# Computed Poisson's ratio, mean nearest-neighbour distance, elastic constant C44 and Debye temperature for a set of crystals that contain indium

This table gathers calculated values of the Poisson's ratio, mean nearest-neighbour distance, elastic constant C44 and Debye temperature for 6 crystals that contain indium. All of them come from r2SCAN calculations run in the unnamed plane-wave code.

\begin{tabular}{lrrrrr}
\hline
crystal & structure & Poisson's ratio & mean nearest-neighbour distance (Å) & C44 (GPa) & elastic Debye temperature (K) \\
\hline
GaInP2 & P-4m2 & 0.26 & 2.426 & 55.9 & 363.60 \\
MgAlInO4 & R3m & 0.32 & 1.939 & 78.4 & 578.18 \\
InBSbP & R3m & 0.24 & 2.199 & 39.8 & 359.88 \\
YInO3 & R32 & 0.33 & 2.182 & 64.3 & 450.59 \\
Ti2InB & P6\_3/mmc & 0.23 & 2.416 & 69.5 & 472.14 \\
GaIn5N6 & P31m & 0.31 & 2.070 & 56.7 & 414.17 \\
\hline
\end{tabular}

Of the crystals in the table, GaInP2 has the largest mean nearest-neighbour distance, at 2.426 Å, and MgAlInO4 the smallest mean nearest-neighbour distance, at 1.939 Å. As a broad tendency, the crystals with a higher Poisson's ratio are the ones with a smaller mean nearest-neighbour distance, though not in every case. One exception is GaInP2 compared with InBSbP. Although the Poisson's ratio of GaInP2 is higher, at 0.26 against 0.24, its mean nearest-neighbour distance of 2.426 Å is larger than the 2.199 Å of InBSbP.